### Calculated values of elastic constant C33, elastic constant C11, Young's modulus and elastic constant C44 for crystals that contain silicon

For 11 crystals that contain silicon, we calculated the elastic constant C33, elastic constant C11, Young's modulus and elastic constant C44 with PET-OMAD-S+D3(BJ), using UPET. The results are given below.

| crystal | structure | C33 (GPa) | C11 (GPa) | Young's modulus (GPa) | C44 (GPa) |
|---|---|---|---|---|---|
| Zn2SiGeSb4 | I-4 | 80.0 | 81.20 | 71.25 | 37.27 |
| Zn2SiGeAs4 | I-4 | 108.1 | 110.04 | 103.17 | 53.99 |
| Zn2SiGeP4 | I-4 | 134.1 | 136.97 | 128.09 | 66.50 |
| Mg2SiSnN4 | I-4 | 174.8 | 224.63 | 170.72 | 113.05 |
| Hf2SiN4 | I-42d | 341.8 | 298.19 | 233.93 | 117.22 |
| Si5GeC4 | I-4 | 265.6 | 302.39 | 259.48 | 145.91 |
| Si4SnC5 | R3m | 490.8 | 410.57 | 349.84 | 116.89 |
| Si5SnC6 | P3m1 | 494.2 | 417.76 | 356.18 | 119.92 |
| Si4GeC5 | R3m | 519.7 | 461.64 | 402.17 | 143.40 |
| Si3Ge3N8 | R-3m | 636.5 | 587.31 | 497.84 | 188.23 |
| Si3GeO8 | R-3 | 567.3 | 559.29 | 510.99 | 236.90 |

The Young's modulus mostly increases together with the elastic constant C11. Si3Ge3N8 departs from this trend. Its elastic constant C11 is higher than that of Si3GeO8 (587.31 GPa against 559.29 GPa), yet its Young's modulus is lower (497.84 GPa against 510.99 GPa). Si3GeO8 has the highest Young's modulus in the table, and Zn2SiGeSb4 has the lowest Young's modulus.